A table of gap between filled and empty levels and maximum atomic spin moment for point defects in crystals that contain titanium

This table collects calculated values for 14 point defects in crystals that contain titanium. The properties shown are gap between filled and empty levels and maximum atomic spin moment, and every value comes from PBEsol calculations in VASP 6.6.1.

```
crystal     crystal structure                                     defect  gap between filled and empty levels (eV)  max. spin moment of an atom (μB)
Hf3TiO8                 P-43m                 Cu-doped, cell of 48 atoms                                     0.163                               1.0
TiSi2O6                    C2                  V-doped, cell of 36 atoms                                     0.090                               0.9
SrTiGeO5               P2_1/c  O vacancy (site 4 of 5), cell of 31 atoms                                     0.000                               0.5
ZrTi3O8                    P2                  N-doped, cell of 24 atoms                                     0.585                               0.5
Zr2TiGeO8                  Cm                                    6.25% N                                     0.403                               0.5
MgZrTiO5                 Amm2                                       5% N                                     0.621                               0.5
Sr2HfTiO6                I4/m                                    8.33% N                                     0.000                               0.5
KLaTi2O6               P4/mmm                                    8.33% N                                     0.000                               0.4
HfTiAl4O10               Amm2                                       5% N                                     0.000                               0.4
ZrTiPb2O6                P4mm                                    8.33% N                                     0.000                               0.4
BaSrTi2O6                P4mm                                    4.17% N                                     0.000                               0.4
MgTiO3                   C2/m                  P-doped, cell of 30 atoms                                     0.043                               0.3
HfTi3O8                    Pm                  P-doped, cell of 24 atoms                                     0.839                               0.3
TiGeO3                      –          Li-doped, sheet, cell of 30 atoms                                     0.515                               0.3
```

We can split the table into two groups. The 3 crystals that contain strontium have an average gap between filled and empty levels of 0.000 eV, and the other crystals average 0.296 eV. It is natural to ask whether the gap between filled and empty levels and the maximum atomic spin moment are linked. For the crystals in this table, there is no clear sign that they are.